Titanium-doped crystals: density of states near the Fermi level, distance to the site's neighbours and change in volume per atom

For 8 titanium-doped crystals, the density of states near the Fermi level, distance to the site's neighbours and change in volume per atom were calculated with HSEsol in the unnamed plane-wave code. The values are given below.

```
crystal,crystal structure,defect,DOS within 0.4 eV of the Fermi level (states/eV per atom),mean distance to neighbours (Å),change in volume (%)
CoSi2,fluorite,"Ti-doped, cell of 24 atoms",0.20,2.51,3.6
VRu,CsCl type,"Ti-doped, cell of 32 atoms",1.02,2.54,0.7
Al2WMo5,P-4m2,"Ti-doped, cell of 32 atoms",0.31,2.85,0.0
Pd,fcc,"Ti-doped, cell of 27 atoms",1.09,2.69,-0.1
TaPd3,I4/mmm,"Ti-doped, cell of 36 atoms",0.27,2.75,-0.3
MoN,WC type,"Ti-doped, cell of 36 atoms",0.41,2.12,-0.3
ScZr3Co8,R3m,"Ti-doped, cell of 48 atoms",0.76,2.77,-0.4
Zr5C3N2,R-3m,"Ti-doped, cell of 30 atoms",0.19,2.24,-1.4
```

The change in volume per atom of Ti-doped CoSi2, 3.6 %, is the largest change in volume per atom in the table. At the other end stands Ti-doped Zr5C3N2 with -1.4 %. No clear relation between the change in volume per atom and the density of states near the Fermi level is seen in this table.